Calculated band gap, lattice parameter a and Poisson's ratio for crystals of space group I4/mmm that contain nitrogen

I calculated the band gap, lattice parameter a and Poisson's ratio of 9 crystals of space group I4/mmm that contain nitrogen with PBEsol in Quantum ESPRESSO, and the table below lists the results.

| crystal | band gap (eV) | a (Å) | Poisson's ratio |
|---|---|---|---|
| Li2CN2 | 3.6 | 3.6579 | 0.365 |
| Ba2ZnN2 | 0.4 | 4.1313 | 0.315 |
| Sr2ZnN2 | 0.8 | 3.8166 | 0.280 |
| Ca2ZnN2 | 0.7 | 3.5425 | 0.269 |
| Sr2HgN2 | 0.2 | 3.8321 | 0.265 |
| Zr2HfN3 | 0.0 | 3.2072 | 0.251 |
| Ti2VCN2 | 0.0 | 2.9428 | 0.226 |
| HfTi2CN2 | 0.0 | 3.1006 | 0.211 |
| Ca2PbN2 | 0.0 | 3.5257 | 0.204 |

As a rule, a higher Poisson's ratio goes with a larger band gap in this table. Compare Ba2ZnN2 with Sr2ZnN2: the first has the higher Poisson's ratio (0.315 against 0.280) and still the smaller band gap (0.4 eV against 0.8 eV).